Calculated formation energy and band gap for crystals of space group R32 that contain oxygen

The rows hold 18 crystals of space group R32 that contain oxygen. Their formation energy and band gap are calculated values, obtained with PBE in CP2K. The mean atomic mass is not a calculated result. It follows from the formula.

| crystal | formation energy (eV/atom) | mean atomic mass (u) | band gap (eV) |
|---|---|---|---|
| CO2 | -0.720 | 14.67 | 5.7 |
| MgSiO3 | -2.519 | 20.08 | 4.7 |
| MgZrAl2O6 | -2.940 | 26.55 | 3.8 |
| CaZrAl2O6 | -3.051 | 28.13 | 3.7 |
| TiFeO3 | -2.218 | 30.34 | 0.0 |
| NaLiNb2O6 | -2.477 | 31.17 | 2.2 |
| SrZrAl2O6 | -2.984 | 32.88 | 3.5 |
| BaTiAl2O6 | -2.672 | 33.52 | 1.6 |
| SrSc2NbO6 | -2.890 | 36.64 | 0.0 |
| ZrAl2PbO6 | -2.520 | 44.84 | 2.1 |
| LaYGa2O6 | -2.599 | 46.33 | 3.4 |
| Sc2NbPbO6 | -2.478 | 48.60 | 0.0 |
| ZrTi2PbO6 | -2.471 | 49.02 | 0.0 |
| LaAl2BiO6 | -2.581 | 49.78 | 2.4 |
| SnO2 | -1.057 | 50.24 | 1.9 |
| HfTi2PbO6 | -2.490 | 57.74 | 0.0 |
| Sr2Au3Sb3O8 | -0.993 | 78.71 | 0.0 |
| Au3Pb2Sb3O8 | -0.488 | 93.66 | 0.0 |

Sort the rows by band gap, and the mean atomic mass mostly falls. LaAl2BiO6 and TiFeO3 go against this. LaAl2BiO6 has the larger band gap (2.4 eV against 0.0 eV) but the higher mean atomic mass (49.78 u against 30.34 u). Replacing one element by the next in its group gives MgZrAl2O6 3.8 eV, CaZrAl2O6 3.7 eV, SrZrAl2O6 3.5 eV. The band gap decreases each time. Averaged over the 5 crystals that contain lead, the band gap is 0.4 eV. Over all other crystals it is 2.5 eV.